The table below lists the ionisation energy and minimum direct gap of 18 films with (001) faces, calculated with HSE06 in VASP 6.6.1. Prior to these calculations, the geometries were relaxed with PBEsol.

```
crystal,crystal structure,film,ionisation energy (eV),minimum direct gap (eV)
Ag2Te(001),P2_1/c,15.2 Å,4.5,0.33
RhAsTe(001),P2_13,12.3 Å,5.1,0.63
Sc2SnSe2O3(001),–,"10 Å, Se at the surface",5.8,0.76
PbSe(001),rock salt,15.4 Å,4.7,1.10
PbTe(001),rock salt,12.9 Å,4.8,1.50
Li4NF(001),I4_1/a,4.9 Å,3.0,1.51
SnS2(001),Fd-3m,7.8 Å,6.6,1.94
CaTe(001),rock salt,12.6 Å,5.1,2.52
Ge2SnO6(001),C2/c,5.3 Å,7.9,2.87
TiGeO4(001),P2_1/c,9.8 Å,8.0,3.74
Ta2O5(001),C2/c,13.4 Å,9.5,4.17
AlN(001),rock salt,6.1 Å,5.7,4.24
Al2O3(001),C2/m,10.9 Å,7.8,4.42
MgO(001),rock salt,12.6 Å,6.4,4.98
SnF2(001),P4_12_12,12.4 Å,6.3,5.05
SiO2(001),P4_32_12,7.0 Å,9.3,5.26
Cs2RbBr3(001),–,"10 Å, Cs at the surface",6.3,5.29
ZrGeO4(001),I4_1/a,10.5 Å,8.7,5.72
```

For most of the crystals, a higher ionisation energy goes together with a larger minimum direct gap. Not all crystals follow this pattern. The ionisation energy is higher for Ta2O5(001) (9.5 eV) than for Cs2RbBr3(001) (6.3 eV), whereas the minimum direct gap of Ta2O5(001) (4.17 eV) is smaller than that of Cs2RbBr3(001) (5.29 eV).

The largest minimum direct gap in the table is that of ZrGeO4(001), at 5.72 eV, whereas Ag2Te(001), at 0.33 eV, has the smallest. Separating the 4 crystals that contain tellurium from the others gives mean values of the minimum direct gap of 1.25 eV and 3.65 eV, respectively.